Calculated electron affinity and minimum direct gap of films with (100) faces

What follows is a table of 11 films with (100) faces. The electron affinity and minimum direct gap given for each were calculated in the unnamed code with r2SCAN+SOC. The crystal structures had been relaxed beforehand with another method, r2SCAN.

```
crystal,crystal structure,film,electron affinity (eV),minimum direct gap (eV)
Y4ScAs5(100),I4/m,9.0 Å,3.93,0.55
CuAsS(100),Pnma,11.3 Å,4.13,0.39
ThSbTe(100),P4/nmm,8.8 Å,3.87,0.59
YAl2N3(100),P2_1/m,11.1 Å,2.56,0.38
BaZn2P2(100),I4/mmm,5.9 Å,3.54,0.31
LaBC(100),I4mm,9.9 Å,1.71,1.04
Cu2SnTe3(100),Imm2,4.3 Å,4.19,0.47
Cu2GeS3(100),Imm2,7.5 Å,4.96,0.33
Ag2S(100),P4_32_12,8.9 Å,4.46,1.21
LaHS(100),P4/nmm,16.3 Å,3.01,0.86
Cu2SiTe3(100),Imm2,4.2 Å,3.86,0.88
```

In this set of crystals, knowing the electron affinity tells us little about the minimum direct gap. The two show no clear connection. The largest minimum direct gap in the table belongs to Ag2S(100) (1.21 eV), the smallest to BaZn2P2(100) (0.31 eV).